# Volume per atom and band gap of crystals of space group P-42m

We calculate the volume per atom and band gap of 16 crystals of space group P-42m with PBE, running GPAW, and collect the results in this table. The formula alone fixes the mean atomic mass, so this column is not a calculated result.

| crystal | volume per atom (Å³) | mean atomic mass (u) | band gap (eV) |
|---|---|---|---|
| Li2HgI4 | 38.7 | 103.15 | 1.695 |
| Ga2FeTe4 | 31.0 | 100.81 | 0.000 |
| InTl2SbS4 | 30.0 | 96.70 | 0.941 |
| Zr3HfSe8 | 24.1 | 90.33 | 0.489 |
| AlGa2InAs4 | 25.1 | 72.62 | 0.248 |
| Zn2CdHgS4 | 23.1 | 71.50 | 0.908 |
| Cd3Cu3P4 | 19.7 | 65.18 | 0.000 |
| ZrHf2TiS8 | 20.1 | 62.71 | 0.666 |
| NaLi2CuMoSe4 | 25.7 | 56.92 | 0.000 |
| Si5Sn2C | 20.6 | 48.73 | 0.000 |
| Zr4H5 | 11.8 | 41.10 | 0.000 |
| Ca2ZnCdO4 | 16.0 | 40.24 | 1.536 |
| Al2GaInN4 | 12.2 | 36.82 | 1.745 |
| MgZn2CuO4 | 12.2 | 35.33 | 0.000 |
| CaMgZn2O4 | 13.5 | 32.39 | 1.860 |
| Li2VCuS4 | 24.4 | 32.08 | 1.216 |

In most cases, a crystal whose volume per atom is larger also has a higher mean atomic mass. Li2VCuS4 breaks the pattern relative to Cd3Cu3P4. Its volume per atom is larger (24.4 Å³ against 19.7 Å³), while its mean atomic mass is lower (32.08 u against 65.18 u). At 38.7 Å³, the volume per atom of Li2HgI4 is the largest in the table. Zr4H5 sits at the other end with 11.8 Å³.

Measured band gaps are usually larger than those that PBE gives.